Calculations with PBEsol in the unnamed code gave the volume per atom and formation energy of the 8 crystals of space group P6_3mc listed here.

```
crystal  volume per atom (Å³)  formation energy (eV/atom)
LuAuSn                  22.06                      -0.790
ScCdGe                  19.12                      -0.395
ZrC                     16.00                      -0.269
Ca2GeO4                 14.70                      -2.342
TaAlMoC                 13.59                      -0.395
TiVWC                   12.82                      -0.169
CrAlWC                  12.01                      -0.142
VBC2                     8.77                       0.418
```

Crystals with a higher formation energy mostly had a smaller volume per atom. One exception was ScCdGe: its formation energy was higher than that of Ca2GeO4 (-0.395 eV/atom against -2.342 eV/atom), yet its volume per atom was larger (19.12 Å³ against 14.70 Å³).